Each row is one of 7 crystals of space group Pm that contain germanium, with its calculated mean nearest-neighbour distance and effective hole mass. The method was PBEsol, and the program was VASP.

| crystal | mean nearest-neighbour distance (Å) | hole mass (mₑ) |
|---|---|---|
| GePbTe2 | 2.8938 | 0.2 |
| SiGeSn2O8 | 1.9007 | 1.5 |
| Si2GeSnO8 | 1.8346 | 1.4 |
| K6Au2Si5Ge3 | 2.7674 | 0.7 |
| ZrSi2GeO8 | 1.8399 | 1.7 |
| Si5Ge | 2.3588 | 0.2 |
| Hf3Si2GeN8 | 1.8482 | 1.7 |

The mean nearest-neighbour distance of GePbTe2 is the largest here, at 2.8938 Å. That of Si2GeSnO8 is the smallest, at 1.8346 Å. Mean nearest-neighbour distance and effective hole mass run in opposite directions, as a rule. A larger mean nearest-neighbour distance mostly comes with a smaller effective hole mass. Hf3Si2GeN8 breaks the tendency. With 1.8482 Å, its mean nearest-neighbour distance is larger than the 1.8346 Å of Si2GeSnO8. Its effective hole mass of 1.7 mₑ is larger than the 1.4 mₑ of Si2GeSnO8.